# Films with (010) faces: electron affinity, ionisation energy and band gap

This table covers electron affinity, ionisation energy and band gap for 10 films with (010) faces. The numbers come from calculations. They were run in GPAW 26.7.0 with PBEsol+D3(BJ). A separate method was used for the structures. They were relaxed with PBEsol first.

```
crystal         crystal structure                    film  electron affinity (eV)  ionisation energy (eV)  band gap (eV)
Ga3SbAs2(010)                Imm2                  12.3 Å                   3.935                    4.51            0.6
In3SbAsP(010)                Imm2                   8.7 Å                   3.908                    4.63            0.7
ZnCd2SeS2(010)               Imm2                  12.1 Å                   4.307                    5.78            1.5
Zn3HgS4(010)                   Cm                   9.6 Å                   4.152                    5.97            1.8
GeTe2O6(010)               P2_1/c                  13.7 Å                   4.162                    6.54            2.4
CaH2(010)                    Pnma                   7.1 Å                   1.390                    4.35            3.0
CsPbBr3(010)                 Pnma                   9.1 Å                   2.755                    5.90            3.1
Ca2BrF3(010)                    –  7 Å, Br at the surface                   2.350                    7.50            5.1
Li5BrCl4(010)                Immm                  10.3 Å                   0.877                    6.06            5.2
CaF2(010)                       –   7 Å, F at the surface                   1.208                    7.86            6.7
```

A larger electron affinity mostly goes with a smaller band gap. The link is not strict. Not every pair fits. GeTe2O6(010) has the larger electron affinity, 4.162 eV compared with 3.908 eV for In3SbAsP(010). Its band gap, 2.4 eV, is larger than the 0.7 eV of In3SbAsP(010). A further exception follows. For ZnCd2SeS2(010), the electron affinity is 4.307 eV. For Ga3SbAs2(010), it is 3.935 eV. So ZnCd2SeS2(010) has the larger electron affinity. But the band gap of ZnCd2SeS2(010) is larger, at 1.5 eV against 0.6 eV for Ga3SbAs2(010). Among these crystals, CaF2(010) has the largest band gap. Ga3SbAs2(010) has the smallest one. 3 of the crystals contain calcium. Their mean band gap is 4.9 eV. For the others it is 2.2 eV.